**Calculated change in volume per atom and distance to the site's neighbours for point defects in crystals that contain indium**

Below are the change in volume per atom and distance to the site's neighbours of 13 point defects in crystals that contain indium. All values were calculated with MACE-MPA-0 using MACE.

| crystal | crystal structure | defect | change in volume (%) | mean distance to neighbours (Å) |
|---|---|---|---|---|
| TaInSi2O8 | I-4m2 | Ti-doped, cell of 48 atoms | -1.649 | 2.15 |
| Al3InN4 | P3m1 | Ti-doped, cell of 32 atoms | -1.529 | 1.95 |
| Y2ScInN4 | P2/m | Zr-doped, cell of 32 atoms | -0.826 | 2.31 |
| InP | zinc blende | Ti-doped, cell of 32 atoms | -0.761 | 2.45 |
| InCuO2 | R-3m | Sn-doped, cell of 28 atoms | -0.566 | 2.13 |
| InF3 | R-3c | Mg-doped, −1.5% biaxial strain in the (0001) plane, cell of 32 atoms | -0.367 | 2.04 |
| InSb | I-4m2 | 25% Sn, −0.8% biaxial strain in the (001) plane | -0.100 | 3.10 |
| ScIn2Cu3O6 | P-3m1 | Zn-doped, cell of 36 atoms | 0.028 | 1.84 |
| GaInSb2 | P3m1 | 5.56% Sn | 0.070 | 2.76 |
| In4SnS8 | R3m | P-doped, cell of 26 atoms | 0.416 | 2.54 |
| Al2GaIn3N6 | P3m1 | C-doped, cell of 36 atoms | 0.714 | 2.08 |
| In3Au2Sn | R-3m | 25% Cd | 3.020 | 3.02 |
| ScGa2InO6 | R3 | 25% Sn | 3.916 | 2.13 |

In these data, change in volume per atom and distance to the site's neighbours do not appear to be related in any clear way. Of the crystals in the table, 4 contain oxygen. Their mean distance to the site's neighbours is 2.06 Å, while the remaining ones average 2.47 Å.